Listed below are 7 crystals of space group I4/mmm that contain aluminium together with their mean nearest-neighbour distance, longitudinal speed of sound, elastic constant C13 and transverse speed of sound, each obtained from a PBE calculation in VASP 6.6.1.

| crystal | mean nearest-neighbour distance (Å) | longitudinal speed of sound (km/s) | C13 (GPa) | transverse speed of sound (km/s) |
|---|---|---|---|---|
| TiAl2Co2 | 2.53 | 6.52 | 129.59 | 3.5 |
| HfAl3 | 2.83 | 5.86 | 51.21 | 3.6 |
| LiAl3 | 2.85 | 7.02 | 40.80 | 4.0 |
| ZrAl3 | 2.84 | 7.25 | 44.14 | 4.5 |
| TiAl3 | 2.72 | 8.14 | 46.29 | 5.1 |
| VAl3 | 2.66 | 8.26 | 46.70 | 5.2 |
| Sc2AlN3 | 2.10 | 9.96 | 128.00 | 6.1 |

On balance, a higher elastic constant C13 goes with a smaller mean nearest-neighbour distance in this set. TiAl2Co2 and Sc2AlN3 illustrate an exception: the elastic constant C13 of TiAl2Co2 (129.59 GPa) is higher than that of Sc2AlN3 (128.00 GPa), but the mean nearest-neighbour distance of TiAl2Co2 (2.53 Å) is larger than that of Sc2AlN3 (2.10 Å).